### Calculated Debye temperature and formation energy of crystals of space group R-3m

The table lists the Debye temperature and formation energy of 15 crystals of space group R-3m, calculated with PET-MAD-S 1.6 in UPET.

```json
[
  {"crystal": "ScHfN2", "elastic Debye temperature (K)": 619.38, "formation energy (eV/atom)": -2.1434},
  {"crystal": "ZrNb3N4", "elastic Debye temperature (K)": 495.04, "formation energy (eV/atom)": -1.3342},
  {"crystal": "Ta4NbC5", "elastic Debye temperature (K)": 478.04, "formation energy (eV/atom)": -0.7263},
  {"crystal": "Li4BrN", "elastic Debye temperature (K)": 474.29, "formation energy (eV/atom)": -0.9373},
  {"crystal": "Hf8C5", "elastic Debye temperature (K)": 407.65, "formation energy (eV/atom)": -0.8899},
  {"crystal": "HfZn3Ga3", "elastic Debye temperature (K)": 311.43, "formation energy (eV/atom)": -0.1813},
  {"crystal": "Zn2TeSe", "elastic Debye temperature (K)": 272.03, "formation energy (eV/atom)": -0.3781},
  {"crystal": "Cd2SeS", "elastic Debye temperature (K)": 269.03, "formation energy (eV/atom)": -0.6971},
  {"crystal": "AlCd", "elastic Debye temperature (K)": 235.62, "formation energy (eV/atom)": 0.1350},
  {"crystal": "Zn2Ag3", "elastic Debye temperature (K)": 215.82, "formation energy (eV/atom)": 0.0036},
  {"crystal": "Pb5SeS4", "elastic Debye temperature (K)": 205.93, "formation energy (eV/atom)": -0.7017},
  {"crystal": "In2TeS", "elastic Debye temperature (K)": 204.57, "formation energy (eV/atom)": -0.4602},
  {"crystal": "Pb5Te2S3", "elastic Debye temperature (K)": 189.69, "formation energy (eV/atom)": -0.6100},
  {"crystal": "HgGeTe2", "elastic Debye temperature (K)": 153.99, "formation energy (eV/atom)": -0.0401},
  {"crystal": "ZrAg", "elastic Debye temperature (K)": 151.34, "formation energy (eV/atom)": 0.1573}
]
```

In general, the formation energy falls as the Debye temperature rises, although not in every case. Counter to this tendency, the formation energy of HfZn3Ga3 (-0.1813 eV/atom) is higher than that of Pb5SeS4 (-0.7017 eV/atom), even though the Debye temperature of HfZn3Ga3 is higher (311.43 K vs 205.93 K). ScHfN2 marks the lower end of the formation energy values with -2.1434 eV/atom, and ZrAg the upper end with 0.1573 eV/atom.